### Fermi velocities in crystals that contain aluminium, calculated values

Calculated data: Fermi velocities of 11 crystals that contain aluminium. Method: TPSS. Program: VASP 6.6.1. The calculations use structures relaxed beforehand with PBE. The mean atomic mass is not a calculated result. It follows from the formula.

<table>
<tr><th>crystal</th><th>mean Fermi velocity (×10⁵ m/s)</th><th>mean atomic mass (u)</th></tr>
<tr><td>Al2SbP (R-3m)</td><td>8.72</td><td>51.67</td></tr>
<tr><td>Al2NiCu (P4/mmm)</td><td>8.88</td><td>44.05</td></tr>
<tr><td>TiAlN2 (P-4m2)</td><td>3.11</td><td>25.72</td></tr>
<tr><td>AlGaCoRu (P4mm)</td><td>3.77</td><td>64.18</td></tr>
<tr><td>AlGaAsN (Pmm2)</td><td>4.26</td><td>46.41</td></tr>
<tr><td>TiAlSb2 (P-4m2)</td><td>1.70</td><td>79.59</td></tr>
<tr><td>AlCuO2 (R3m)</td><td>1.24</td><td>30.63</td></tr>
<tr><td>Al2NiRu (P4/mmm)</td><td>5.36</td><td>53.43</td></tr>
<tr><td>Al2PN (R-3m)</td><td>8.02</td><td>24.74</td></tr>
<tr><td>AlGaSbN (Pmm2)</td><td>7.72</td><td>58.12</td></tr>
<tr><td>Mn3Al (Fm-3m)</td><td>1.87</td><td>47.95</td></tr>
</table>

There is no clear link between Fermi velocity and mean atomic mass here.

Some of these crystals exist only on paper. Calculations of this kind cannot tell which ones can be made.